Table of crystals of two elements with mean nearest-neighbour distance and density

The table holds 12 crystals of two elements. It lists their mean nearest-neighbour distance and density. VASP was used to compute these with r2SCAN.

| crystal | structure | mean nearest-neighbour distance (Å) | density (g/cm³) |
|---|---|---|---|
| CoPb | CsCl type | 2.849 | 12.409 |
| Co3Au | Cu3Au type | 2.617 | 12.245 |
| InBi2 | P6/mmm | 3.308 | 9.409 |
| Ag3Sb | P6_3/mmc | 2.784 | 8.784 |
| PdO | wurtzite | 1.956 | 8.257 |
| Cd7Si | P4/mmm | 3.087 | 7.962 |
| Ga2O3 | P-3m1 | 1.946 | 5.860 |
| TiAs | zinc blende | 2.485 | 4.316 |
| CdCl2 | Pnnm | 2.621 | 4.069 |
| Sn3P4 | P6_3/m | 2.514 | 3.860 |
| SiC | I2_12_12_1 | 1.802 | 3.031 |
| Cs3Sr | Cu3Au type | 5.175 | 2.060 |

Knowing the mean nearest-neighbour distance does not help to predict the density for these crystals. Co3Au and CdCl2 have nearly the same mean nearest-neighbour distance, 2.617 Å and 2.621 Å. Their density differs clearly, 12.245 g/cm³ against 4.069 g/cm³.